## Values of density, minimum optical phonon frequency and mean nearest-neighbour distance for crystals of three elements

The 10 crystals of three elements below are listed with their density, minimum optical phonon frequency and mean nearest-neighbour distance, computed by r2SCAN in GPAW. The column of mean atomic mass is obtained directly from the composition.

| crystal | mean atomic mass (u) | density (g/cm³) | min. optical phonon at Γ (cm⁻¹) | mean nearest-neighbour distance (Å) |
|---|---|---|---|---|
| HfSiSe (P4/nmm) | 95.2 | 8.721 | 93.61 | 2.6845 |
| Pb4Se3S (P4/mmm) | 137.2 | 7.939 | −48.24 | 3.0353 |
| Al2CoRu (Heusler) | 53.5 | 7.156 | 235.54 | 2.5263 |
| RbKAu2 (Heusler) | 129.6 | 6.633 | 33.97 | 3.4804 |
| Sc2CuSn (F-43m) | 68.0 | 5.676 | 50.19 | 2.9572 |
| Ga2InAs3 (P3m1) | 79.8 | 5.369 | 46.93 | 2.4978 |
| Li2CdGe (Heusler) | 49.7 | 5.049 | 85.09 | 2.7696 |
| Y2ZnSe4 (spinel) | 79.9 | 4.954 | 53.63 | 2.5984 |
| K2PdCl4 (P4/mmm) | 46.6 | 2.667 | 82.77 | 2.5800 |
| NaAlH4 (I4_1/a) | 9.0 | 1.345 | 130.51 | 1.7508 |

The minimum optical phonon frequency is highest for Al2CoRu and lowest for Pb4Se3S, at 235.54 cm⁻¹ and −48.24 cm⁻¹ respectively. The table shows a broad inverse relation between mean atomic mass and minimum optical phonon frequency: a higher mean atomic mass usually accompanies a lower minimum optical phonon frequency. A deviation: HfSiSe has mean atomic mass 95.2 u and minimum optical phonon frequency 93.61 cm⁻¹, while Sc2CuSn has mean atomic mass 68.0 u and minimum optical phonon frequency 50.19 cm⁻¹. Although the mean atomic mass of HfSiSe is higher, its minimum optical phonon frequency is higher. Another exception concerns Al2CoRu and K2PdCl4. Although Al2CoRu has a higher mean atomic mass than K2PdCl4 (53.5 u against 46.6 u), its minimum optical phonon frequency is higher: 235.54 cm⁻¹ against 82.77 cm⁻¹.

Negative entries in the phonon frequency table are to be read as imaginary frequencies, and a structure that shows one is not stable in the given form.